Crystals of space group C2/m: band gaps

For 6 crystals of space group C2/m, the table lists band gaps as calculated at the DD-r2SCANH level in VASP 6.6.1. Before these calculations, I relaxed all structures with r2SCAN. Note on the table: the mean atomic mass is taken from the formula and is not a calculated quantity.

```
crystal   band gap (eV)  mean atomic mass (u)
MgC2                4.6                  16.1
Y2Si2O7             8.3                  31.5
ScGaN2              2.3                  35.7
Ga2O3               5.5                  37.5
ScInN2              2.5                  46.9
Lu2Si2O7            8.3                  47.1
```

Averaged over the 3 crystals that contain oxygen, the band gap is 7.4 eV. For the rest it is 3.1 eV. In this set, knowing the band gap of a crystal tells little about its mean atomic mass.